Calculation of volume per atom, shear modulus and Poisson's ratio for crystals that contain carbon

The table lists the volume per atom, shear modulus and Poisson's ratio of 11 crystals that contain carbon, as calculated at the PET-OMat-S level with UPET 0.3.1.

| crystal | structure | volume per atom (Å³) | shear modulus (GPa) | Poisson's ratio |
|---|---|---|---|---|
| Zr2Si3C5 | P3m1 | 12.8 | 49.88 | 0.361 |
| In2Co6CN | Fm-3m | 11.3 | 84.13 | 0.310 |
| Ti2RuC2N | P-3m1 | 9.9 | 123.06 | 0.303 |
| Ta2NbC3 | C2/c | 11.3 | 172.99 | 0.262 |
| Mg2Co3Ni3C2 | P4mm | 10.9 | 83.14 | 0.301 |
| HfCrAlC | P6_3mc | 13.9 | 104.58 | 0.205 |
| Hf2WC3 | I4/mmm | 11.7 | 178.37 | 0.220 |
| CrFeC2 | P-6m2 | 9.5 | 88.54 | 0.340 |
| MgZn3C4N8 | C2 | 13.8 | 20.34 | 0.362 |
| CrW3CN3 | P3m1 | 9.9 | 172.41 | 0.284 |
| Ta5VC6 | C2/m | 10.9 | 169.94 | 0.267 |

- A tendency is observed for the Poisson's ratio to be lower where the shear modulus is higher.
- A departure from this tendency is seen for CrW3CN3 and HfCrAlC. Although the shear modulus of CrW3CN3 (172.41 GPa) is higher than that of HfCrAlC (104.58 GPa), its Poisson's ratio is higher, at 0.284 against 0.205.
- An exception is likewise recorded for CrFeC2 relative to Mg2Co3Ni3C2. The higher shear modulus belongs to CrFeC2, at 88.54 GPa against 83.14 GPa, yet a Poisson's ratio of 0.340 is obtained for CrFeC2, which is higher than the 0.301 of Mg2Co3Ni3C2.
- The highest Poisson's ratio in the table is found for MgZn3C4N8 (0.362), and the lowest for HfCrAlC (0.205).